This brief covers 8 point defects in crystals that contain aluminium. Their gap between filled and empty levels and defect formation energy were calculated with PBE, run in VASP 6.6.1.

\begin{tabular}{lrrrr}
\hline
crystal & crystal structure & defect & gap between filled and empty levels (eV) & defect formation energy (eV) \\
\hline
AlGaPN & R3m & Al vacancy, cell of 27 atoms & 0.000 & 3.170 \\
Al3Ga2InN6 & P3m1 & Al-on-In antisite, cell of 48 atoms & 1.753 & -3.688 \\
Al2Ga3InN6 & Cm & N vacancy (next to 1 Al, 1 Ga and 2 In), cell of 35 atoms & 0.000 & 2.360 \\
AlGaIn2N4 & P3m1 & N vacancy (next to 3 Al and 1 Ga), cell of 31 atoms & 0.000 & 3.858 \\
AlBSbAs & R3m & B-on-Al antisite, cell of 28 atoms & 0.840 & 1.326 \\
Al5AsP4 & R3m & P-on-Al antisite (site 2 of 5), cell of 70 atoms & 0.276 & 2.702 \\
Al2Ga2Sb2AsP & Pm & Sb vacancy (site 2 of 2), cell of 31 atoms & 0.000 & 2.003 \\
AlGaIn5N7 & R3m & Al-on-In antisite (site 3 of 5), cell of 42 atoms & 0.024 & -2.913 \\
\hline
\end{tabular}

The defect formation energy and the gap between filled and empty levels broadly run in opposite directions: crystals with a higher defect formation energy generally have a smaller gap between filled and empty levels. For the P-on-Al antisite in Al5AsP4 and the Sb vacancy in Al2Ga2Sb2AsP the order is different: the P-on-Al antisite in Al5AsP4 has the higher defect formation energy (2.702 eV versus 2.003 eV), while its gap between filled and empty levels (0.276 eV) is larger than that of the Sb vacancy in Al2Ga2Sb2AsP (0.000 eV). The pure elements serve as the reservoir for exchanged atoms, and all defects are neutral.